# Crystals of space group P3m1 that contain tin: density and volume per atom

The rows hold 15 crystals of space group P3m1 that contain tin. Their density and volume per atom are calculated values, obtained with GFN1-xTB in tblite. The mean atomic masses need no calculation. The formulas fix them.

```json
[
  {"crystal": "Ge7SnC4", "density (g/cm³)": 5.669, "mean atomic mass (u)": 56, "volume per atom (Å³)": 16.481},
  {"crystal": "SnC7", "density (g/cm³)": 5.635, "mean atomic mass (u)": 25, "volume per atom (Å³)": 7.470},
  {"crystal": "SiSn5", "density (g/cm³)": 5.393, "mean atomic mass (u)": 104, "volume per atom (Å³)": 31.903},
  {"crystal": "Ge13Sn3", "density (g/cm³)": 5.253, "mean atomic mass (u)": 81, "volume per atom (Å³)": 25.693},
  {"crystal": "SiGe4Sn3", "density (g/cm³)": 5.182, "mean atomic mass (u)": 84, "volume per atom (Å³)": 27.026},
  {"crystal": "Ge11Sn", "density (g/cm³)": 5.097, "mean atomic mass (u)": 76, "volume per atom (Å³)": 24.915},
  {"crystal": "SiGe5Sn2", "density (g/cm³)": 5.024, "mean atomic mass (u)": 79, "volume per atom (Å³)": 25.975},
  {"crystal": "SiGe6Sn", "density (g/cm³)": 4.846, "mean atomic mass (u)": 73, "volume per atom (Å³)": 24.952},
  {"crystal": "Si4GeSn3", "density (g/cm³)": 4.299, "mean atomic mass (u)": 68, "volume per atom (Å³)": 26.127},
  {"crystal": "Si3Ge4Sn", "density (g/cm³)": 4.229, "mean atomic mass (u)": 62, "volume per atom (Å³)": 24.220},
  {"crystal": "Si7Sn5", "density (g/cm³)": 4.186, "mean atomic mass (u)": 66, "volume per atom (Å³)": 26.117},
  {"crystal": "Si6Ge9Sn", "density (g/cm³)": 4.111, "mean atomic mass (u)": 59, "volume per atom (Å³)": 23.755},
  {"crystal": "Si5Ge2Sn", "density (g/cm³)": 3.567, "mean atomic mass (u)": 51, "volume per atom (Å³)": 23.534},
  {"crystal": "Si3Sn", "density (g/cm³)": 3.495, "mean atomic mass (u)": 51, "volume per atom (Å³)": 24.109},
  {"crystal": "Si12Sn3C", "density (g/cm³)": 3.442, "mean atomic mass (u)": 44, "volume per atom (Å³)": 21.262}
]
```

The largest volume per atom belongs to SiSn5 (31.903 Å³), and the smallest volume per atom to SnC7 (7.470 Å³). Where the volume per atom is larger, the mean atomic mass is mostly higher too. Exceptions exist. Take Si4GeSn3: its volume per atom, 26.127 Å³, is larger than that of Ge13Sn3, 25.693 Å³. Yet its mean atomic mass, 68 u, is lower than that of Ge13Sn3, 81 u. The crystals that contain carbon, 3 of them, have a mean volume per atom of 15.071 Å³. For those that do not, it is 25.694 Å³.